# Computed density of states near the Fermi level, density and volume per atom for a set of crystals of two elements

For 7 crystals of two elements I computed the density of states near the Fermi level, density and volume per atom with vdW-DF-C09 in SIESTA. The table gives the results.

```
crystal  structure  DOS within 0.2 eV of the Fermi level (states/eV per atom)  density (g/cm³)  volume per atom (Å³)
TaSe2     P6_3/mmc                                                       0.84             8.59                 21.84
MoCl          R-3m                                                       1.03             6.42                 16.99
InCu2     P6_3/mmc                                                       0.19             9.00                 14.87
CoSe     NiAs type                                                       1.05             7.83                 14.62
PdSi         P2_13                                                       0.30             7.78                 14.35
CoPt     CsCl type                                                       1.77            15.91                 13.26
RuO2        rutile                                                       0.55             7.08                 10.40
```

Of all entries, TaSe2 shows the largest volume per atom, at 21.84 Å³, while the smallest volume per atom belongs to RuO2, at 10.40 Å³. Knowing the density of states near the Fermi level of a crystal here says little about its volume per atom.